# Sheets that contain germanium: layer spacing, electron affinity and mean nearest-neighbour distance

Below are 13 sheets that contain germanium with their layer spacing, electron affinity and mean nearest-neighbour distance. We computed them with rev-vdW-DF2, using Quantum ESPRESSO 7.5.

| crystal | form | layer spacing (Å) | electron affinity (eV) | mean nearest-neighbour distance (Å) |
|---|---|---|---|---|
| GeBi2Te4 | parallel, Te over Bi | 14.15 | 4.4 | 3.040 |
| GeSnSb4Te8 | 2 layers | 13.83 | 4.4 | 3.022 |
| GeI2 | 3 layers | 6.90 | 4.0 | 3.014 |
| Ge2Sb2Se5 | 2 layers | 16.05 | 4.9 | 2.808 |
| GeTe | 2 layers | 6.90 | 4.8 | 2.770 |
| Ge2Sb2S5 | 2 layers | 15.51 | 5.1 | 2.689 |
| GeSnSe2 | 4 layers | 5.72 | 4.2 | 2.642 |
| Ge4Te2SeS | 2 layers | 11.71 | 4.0 | 2.636 |
| GeSe | 4 layers | 5.52 | 3.9 | 2.568 |
| Ge2PBr | 2 layers | 11.05 | 4.5 | 2.499 |
| GeS | 3 layers | 5.27 | 3.8 | 2.446 |
| TiGeO3 | 2 layers | 6.54 | 4.1 | 1.927 |
| GeC | turned 180°, C over a hollow | 3.59 | 4.0 | 1.865 |

The layer spacing and the electron affinity mostly go together: a larger layer spacing usually means a larger electron affinity. Not all crystals follow this. Ge4Te2SeS has a larger layer spacing than GeSnSe2, 11.71 Å against 5.72 Å. Its electron affinity, 4.0 eV, is still smaller than the 4.2 eV of GeSnSe2. In electron affinity, GeS sits at the bottom with 3.8 eV. Ge2Sb2S5 sits at the top with 5.1 eV. The 3 crystals that contain antimony have a mean electron affinity of 4.8 eV. For the others, the mean is 4.2 eV.